A table of crystals that contain cadmium with their effective hole mass and density

For 8 crystals that contain cadmium, the table gives the effective hole mass and density. These are calculated values, obtained with AM05 in SIESTA.

| crystal | structure | hole mass (mₑ) | density (g/cm³) |
|---|---|---|---|
| Cd2GeSnO6 | R3 | 2.10 | 7.29 |
| Mg3CdO4 | P3m1 | 1.10 | 3.91 |
| MgCdSeS | P3m1 | 0.45 | 3.96 |
| NaAlCd2Te4 | I-42m | 0.31 | 4.77 |
| Zn3CdO4 | P-43m | 0.29 | 6.07 |
| MgCd4HgSe3S3 | Cm | 0.28 | 5.22 |
| MgCd3Te2Se2 | P3m1 | 0.25 | 5.13 |
| AlCd2CuTe4 | I-42m | 0.22 | 5.60 |

For these crystals, the effective hole mass does not rise or fall in any regular way with the density.

It should be remembered that not all of these crystals are known to be makeable. Calculations of this kind cannot settle that, and some exist only on paper.